**A table of Debye temperature and minimum optical phonon frequency for crystals that contain zirconium**

Below are 7 crystals that contain zirconium with their Debye temperature and minimum optical phonon frequency, calculated with PET-OMAD-S using UPET 0.3.1.

```
crystal	elastic Debye temperature (K)	min. optical phonon at Γ (cm⁻¹)
ZrTaN2 (Pmma)	553.33	112.1
ZrSi (Cmcm)	498.62	150.9
ZrHf4N5 (I4/m)	510.28	123.0
Zr4AlInN2 (P-6m2)	448.10	66.8
ZrAlNi2 (Heusler)	320.46	100.7
ZrTiTaAl5 (P4/mmm)	441.35	132.9
Zr2Hf5C7 (C2/m)	529.33	100.2
```

Of all entries, ZrSi has the highest minimum optical phonon frequency (150.9 cm⁻¹) and Zr4AlInN2 the lowest minimum optical phonon frequency (66.8 cm⁻¹). The Debye temperature and the minimum optical phonon frequency show no clear relation in this table.